Density, volume per atom and formation energy of crystals of space group P-62m that contain sulfur

For 10 crystals of space group P-62m that contain sulfur, the density, volume per atom and formation energy were calculated with PBEsol using GPAW 26.7.0. The results are given in the table. The mean atomic mass in the table is determined by the composition alone and is not an output of the calculations.

\begin{tabular}{lrrrr}
\hline
crystal & density (g/cm³) & mean atomic mass (u) & volume per atom (Å³) & formation energy (eV/atom) \\
\hline
LiY3Te2S3 & 3.073 & 69 & 37.5 & -1.30 \\
LiY3Se2S3 & 2.894 & 59 & 33.7 & -1.48 \\
Hf3Bi2S3 & 9.318 & 131 & 23.4 & -0.86 \\
NaS & 2.085 & 28 & 21.9 & -0.85 \\
Na2Nb3TeS6 & 4.408 & 54 & 20.2 & -1.18 \\
Zr3P2S3 & 4.686 & 54 & 19.1 & -1.27 \\
Hf3P2S3 & 7.654 & 87 & 18.8 & -1.20 \\
Nb3Au2TeS6 & 7.397 & 83 & 18.6 & -0.89 \\
LiS & 1.967 & 20 & 16.5 & -0.95 \\
Ti3P2S3 & 3.856 & 38 & 16.2 & -1.01 \\
\hline
\end{tabular}

- Among the listed crystals, the density is highest for Hf3Bi2S3 (9.318 g/cm³) and lowest for LiS (1.967 g/cm³).
- In general, the mean atomic mass is higher where the density is higher.
- One deviation concerns Zr3P2S3 and LiY3Te2S3: with 4.686 g/cm³ against 3.073 g/cm³, Zr3P2S3 has the higher density, yet its mean atomic mass, 54 u, is lower than the 69 u of LiY3Te2S3.
- The volume per atom is 37.5 Å³ for LiY3Te2S3 and 19.1 Å³ for Zr3P2S3. This difference outweighs the higher mean atomic mass of LiY3Te2S3, which is therefore the less dense of the two.